The table below lists the maximum gap near the Fermi level and maximum atomic spin moment of 6 point defects in crystals that contain manganese. I calculate all values with BLYP in SIESTA. Before these calculations, PBEsol serves to relax the crystal structures.

| crystal | crystal structure | defect | max. gap near the Fermi level (eV) | max. spin moment of an atom (μB) |
|---|---|---|---|---|
| ZrTiMn2O6 | R3 | O interstitial, cell of 41 atoms | 0.26 | 4.42 |
| BaMnO3 | P6_3/mmc | Ba vacancy (site 2 of 2), cell of 39 atoms | 0.27 | 2.55 |
| MnSnO4 | P2/m | O vacancy (3-fold site), cell of 23 atoms | 0.29 | 2.86 |
| Li2MnF5 | C2/c | Pt-doped, cell of 32 atoms | 0.97 | 3.55 |
| MnCr2O4 | I4_1md | O vacancy (site 2 of 2), cell of 27 atoms | 0.89 | 4.42 |
| RbMnSb | P4/nmm | Mg-doped, −1.5% biaxial strain in the (001) plane, cell of 24 atoms | 0.51 | 3.88 |

The O interstitial in ZrTiMn2O6 has the smallest maximum gap near the Fermi level, 0.26 eV, and Pt-doped Li2MnF5 the largest, 0.97 eV. The maximum atomic spin moment tells you little about the maximum gap near the Fermi level here. The two show no clear link in this table.